## Calculated volume per atom and density of states near the Fermi level of crystals of space group P-3m1 that contain iridium

The volume per atom and density of states near the Fermi level of 8 crystals of space group P-3m1 that contain iridium are given below. These values come from calculations with PBEsol in GPAW. The mean atomic mass is not a calculated result. It follows directly from the chemical formula.

```
crystal   volume per atom (Å³)  DOS within 0.2 eV of the Fermi level (states/eV per atom)  mean atomic mass (u)
K2IrF6                    14.6                                                      0.752                 42.71
Co2IrSi6                  13.5                                                      0.325                 53.18
CoIr2Ru3                  13.2                                                      1.057                124.43
CuIr                      13.1                                                      0.794                127.88
IrMo                      14.7                                                      0.800                144.09
IrRu                      13.7                                                      0.863                146.64
RhIr                      13.9                                                      1.427                147.56
PdIr                      14.4                                                      1.560                149.32
```

There is a general trend between the density of states near the Fermi level and the mean atomic mass. It is not strict, but a higher density of states near the Fermi level mostly means a higher mean atomic mass. CoIr2Ru3 and IrMo run against this tendency. Although CoIr2Ru3 has the higher density of states near the Fermi level (1.057 states/eV per atom, compared with 0.800 states/eV per atom for IrMo), its mean atomic mass of 124.43 u is lower than the 144.09 u of IrMo. Look at the column for the density of states near the Fermi level. Its largest entry, 1.560 states/eV per atom, is that of PdIr. Its smallest entry, 0.325 states/eV per atom, is that of Co2IrSi6.